Calculated ionisation energy, electron affinity and band gap of films with (110) faces

Below are the ionisation energy, electron affinity and band gap of 7 films with (110) faces, all calculated in CP2K 2026.2 at the revPBE+D3(BJ) level. The geometries come from an earlier relaxation with PBE.

| crystal | crystal structure | film | ionisation energy (eV) | electron affinity (eV) | band gap (eV) |
|---|---|---|---|---|---|
| Sr3Ca6BiAs2P3(110) | – | 9 Å, As at the surface | 3.337 | 3.1 | 0.2 |
| Sr3Ca6BiSb2P3(110) | – | 9 Å, Sb at the surface | 3.502 | 3.1 | 0.4 |
| SrCa2BiP(110) | – | 9 Å, Bi at the surface | 3.544 | 3.3 | 0.3 |
| Na2Te(110) | antifluorite | 12.9 Å | 4.516 | 2.4 | 2.1 |
| InAs(110) | zinc blende | 10.9 Å | 4.802 | 4.2 | 0.6 |
| SnSiO4(110) | I4_1/amd | 7.0 Å | 7.877 | 6.2 | 1.6 |
| KNaGeF6(110) | F-43m | 11.7 Å | 8.205 | 2.9 | 5.3 |

The band gap ranges from 0.2 eV for Sr3Ca6BiAs2P3(110) to 5.3 eV for KNaGeF6(110). Where the band gap is larger, the ionisation energy tends to be higher too. Compare Sr3Ca6BiSb2P3(110) and SrCa2BiP(110): the band gap is 0.4 eV against 0.3 eV, so larger for Sr3Ca6BiSb2P3(110), but the ionisation energy of Sr3Ca6BiSb2P3(110), 3.502 eV, is lower than the 3.544 eV of SrCa2BiP(110). For the 3 crystals that contain calcium, the band gap averages 0.3 eV. For the others it averages 2.4 eV.